### Calculated effective electron mass and mean nearest-neighbour distance of crystals of space group P-3m1

Below are 9 crystals of space group P-3m1. For each one, Quantum ESPRESSO calculations at the rev-vdW-DF2 level give the effective electron mass and mean nearest-neighbour distance shown.

| crystal | electron mass (mₑ) | mean nearest-neighbour distance (Å) |
|---|---|---|
| Ge2Bi2Se5 | 0.1 | 2.846 |
| GeH | 0.1 | 1.549 |
| Sc2Ge2O5 | 0.6 | 2.199 |
| MgH2O2 | 0.4 | 1.208 |
| Mg2In2Te2S3 | 0.3 | 2.583 |
| Cd3H4O5 | 0.2 | 1.437 |
| CdGe2I6 | 0.6 | 3.016 |
| In2Ge2O5 | 0.2 | 2.248 |
| Sc2GeSb2Se7 | 0.3 | 2.752 |

Of all entries, CdGe2I6 shows the largest mean nearest-neighbour distance (3.016 Å) and MgH2O2 the smallest (1.208 Å). If you sort by effective electron mass, the mean nearest-neighbour distances come out with no clear pattern.